Below are 9 films that contain tantalum with their minimum direct gap and electron affinity, as calculated in GPAW with HSE06@PBE. We relaxed the structures with r2SCAN first and then ran the calculations on them.

```
crystal           crystal structure    film  minimum direct gap (eV)  electron affinity (eV)
LaTaO4(010)                    P2/c  17.0 Å                     6.04                   1.975
TaAlO4(110)                  I4_1md   9.2 Å                     5.00                   4.142
MgTaNbO6(100)               P-42_1m   9.5 Å                     4.84                   4.300
Li2TaNbO6(11-20)                R-3   7.7 Å                     4.75                   3.341
TaInO4(001)                    P2/c  10.4 Å                     4.50                   3.486
TaNbO5(010)                  P2_1/m   9.6 Å                     4.11                   3.287
LaTaSiGeO8(100)               I-4m2   3.5 Å                     3.96                   3.953
NaTaN2(11-20)                  R-3m   9.3 Å                     2.62                   1.907
TaTlS3(010)                    Pnma   5.2 Å                     2.26                   4.505
```

The largest electron affinity in the table belongs to TaTlS3(010) (4.505 eV), the smallest electron affinity to NaTaN2(11-20) (1.907 eV). For these crystals, knowing the electron affinity tells you little about the minimum direct gap.